Point defects in crystals that contain nitrogen: calculated gap between filled and empty levels and maximum atomic spin moment

For 9 point defects in crystals that contain nitrogen we calculated the gap between filled and empty levels and maximum atomic spin moment with PBEsol, using CP2K 2026.2, and the results are collected in the table below. Before the calculations, the structures were relaxed with a different method, PBE.

| crystal | crystal structure | defect | gap between filled and empty levels (eV) | max. spin moment of an atom (μB) |
|---|---|---|---|---|
| Si3N4 | P6_3/m | Si vacancy, cell of 27 atoms | 0.000 | 0.977 |
| Ge3N4 | I-43d | Ge vacancy, cell of 27 atoms | 0.050 | 0.775 |
| TaNbAl2N4O2 | P1 | 6.25% C | 1.103 | 0.727 |
| Si5GeN8 | I-4 | O-doped, cell of 28 atoms | 0.230 | 0.699 |
| GaIn3N4 | P-43m | Ga vacancy, cell of 31 atoms | 0.109 | 0.665 |
| AlGaIn2N4 | Pm | N interstitial, cell of 33 atoms | 0.000 | 0.464 |
| Si2N2O | Cmc2_1 | N vacancy, cell of 39 atoms | 0.703 | 0.399 |
| Si3Ge3N8 | Pm | N vacancy (site 2 of 8), cell of 27 atoms | 0.000 | 0.324 |
| Al5GaN6 | Cm | N vacancy (site 6 of 6), cell of 35 atoms | 0.000 | 0.264 |

Across this set, knowing the gap between filled and empty levels of a crystal says little about its maximum atomic spin moment.